Table of Fermi velocity, lattice parameter a and density of states near the Fermi level for crystals of the CsCl type

Here are 8 crystals of the CsCl type. For each one we give the Fermi velocity, lattice parameter a and density of states near the Fermi level, calculated with WC in SIESTA.

| crystal | mean Fermi velocity (×10⁵ m/s) | a (Å) | DOS within 0.2 eV of the Fermi level (states/eV per atom) |
|---|---|---|---|
| ZnAu | 15.0 | 3.139 | 0.229 |
| LaAg | 4.7 | 3.752 | 1.078 |
| LaZn | 4.6 | 3.685 | 0.957 |
| ScAg | 4.5 | 3.383 | 0.820 |
| TiNi | 3.5 | 2.963 | 1.346 |
| LuMg | 3.5 | 3.670 | 1.131 |
| VPt | 3.0 | 3.094 | 1.712 |
| BaCa | 2.8 | 4.550 | 1.490 |

The largest lattice parameter a belongs to BaCa (4.550 Å). The smallest lattice parameter a belongs to TiNi (2.963 Å). Knowing the density of states near the Fermi level of a crystal in this table does not tell you much about its lattice parameter a.